Young's modulus, bulk modulus, volume per atom and density of crystals that contain indium

For 17 crystals that contain indium we calculated the Young's modulus, bulk modulus, volume per atom and density with PET-MAD-S 1.6, using UPET, and the results are collected in the following table.

| crystal | structure | Young's modulus (GPa) | bulk modulus (GPa) | volume per atom (Å³) | density (g/cm³) |
|---|---|---|---|---|---|
| AlInCu2W4O16 | C2 | 136.80 | 129 | 11.101 | 7.85 |
| AgInTe2 | R-3m | 57.94 | 49 | 27.307 | 7.27 |
| InTe | rock salt | 39.64 | 40 | 30.307 | 6.64 |
| AlInBi2 | R3m | 54.27 | 41 | 35.198 | 6.60 |
| Y3InN4 | Pm-3m | 276.78 | 158 | 14.250 | 6.37 |
| InCuSe2 | Pmn2_1 | 52.22 | 56 | 24.640 | 5.67 |
| InBSbP | Pmm2 | 43.09 | 67 | 21.265 | 5.43 |
| In10SbAs6P3 | P1 | 66.30 | 57 | 28.157 | 5.34 |
| AlGaIn4As6 | C222 | 76.81 | 59 | 26.460 | 5.26 |
| Sc6GaInN8 | C2 | 324.48 | 198 | 11.271 | 5.21 |
| Sc6AlInN8 | Cm | 363.71 | 201 | 11.089 | 4.90 |
| Al4GaInN6 | Pm | 278.77 | 192 | 11.380 | 4.58 |
| Al3In2As5 | C2 | 85.48 | 63 | 24.932 | 4.56 |
| Al3InAs2N2 | Pm | 124.51 | 95 | 17.286 | 4.49 |
| Cs2LiInI6 | P4/mmm | 21.29 | 13 | 42.680 | 4.47 |
| Ba4Mg2In2Si3Ge | Fmm2 | 70.76 | 40 | 30.752 | 4.43 |
| AlIn2AsP2 | P3m1 | 82.66 | 66 | 24.760 | 4.40 |

Crystals with a higher Young's modulus mostly have a higher bulk modulus as well. Ba4Mg2In2Si3Ge and InBSbP go against this. Although Ba4Mg2In2Si3Ge has the higher Young's modulus of the two, 70.76 GPa against 43.09 GPa, its bulk modulus is lower, 40 GPa against 67 GPa.

Among the crystals that contain nitrogen, 5 in all, the mean Young's modulus is 273.65 GPa, while the remaining crystals average 65.61 GPa. Sc6AlInN8 has the highest Young's modulus here, 363.71 GPa, while Cs2LiInI6 has the lowest Young's modulus, 21.29 GPa.